The table below lists the substitution energy, change in volume per atom and distance to the site's neighbours of 10 antimony-doped crystals that contain sulfur, as calculated with r2SCAN+D3(BJ)-ATM in the unnamed code.

| crystal | crystal structure | defect | substitution energy (eV) | change in volume (%) | mean distance to neighbours (Å) |
|---|---|---|---|---|---|
| GaS | P6_3/mmc | Sb-doped, cell of 32 atoms | 3.0 | 2.3 | 2.6098 |
| Cu2AgPS4 | Pmn2_1 | Sb-doped, cell of 32 atoms | 2.2 | 2.8 | 2.5436 |
| PtTeS | P-3m1 | Sb-doped, cell of 24 atoms | 0.1 | -0.1 | 2.6600 |
| MoS2 | R3m | Sb-doped, cell of 48 atoms | 2.6 | 0.4 | 2.7244 |
| Zn3Cd2Te2S3 | R3m | Sb-doped, cell of 40 atoms | 1.5 | -0.3 | 2.6166 |
| Zn5Cd2Se2S5 | R3m | Sb-doped, cell of 42 atoms | 3.3 | 1.6 | 2.6667 |
| MgCu2SiS4 | Pmn2_1 | Sb-doped, cell of 32 atoms | 2.8 | 3.2 | 2.5063 |
| Cu3PS4 | Pmn2_1 | Sb-doped, cell of 32 atoms | 2.3 | 2.7 | 2.4842 |
| AlAgSeS | R3m | Sb-doped, +3% biaxial strain in the (0001) plane, cell of 28 atoms | 1.2 | 1.1 | 2.6913 |
| ZnCu2SiS4 | Pmn2_1 | Sb-doped, cell of 32 atoms | 2.7 | 3.3 | 2.5067 |

Sb-doped MoS2 is found to have the largest distance to the site's neighbours in the table (2.7244 Å), while Sb-doped Cu3PS4 has the smallest (2.4842 Å). Crystals with a larger change in volume per atom mostly have a smaller distance to the site's neighbours. An exception is found in Sb-doped AlAgSeS and Sb-doped Zn3Cd2Te2S3: Sb-doped AlAgSeS has the larger change in volume per atom of the two (1.1 % against -0.3 %), yet its distance to the site's neighbours is larger than that of Sb-doped Zn3Cd2Te2S3 (2.6913 Å against 2.6166 Å). For the 4 crystals that contain copper, the mean distance to the site's neighbours is 2.5102 Å. For the remaining crystals it is 2.6615 Å.

Defect energies are for neutral defects, with atoms exchanged with the pure elements.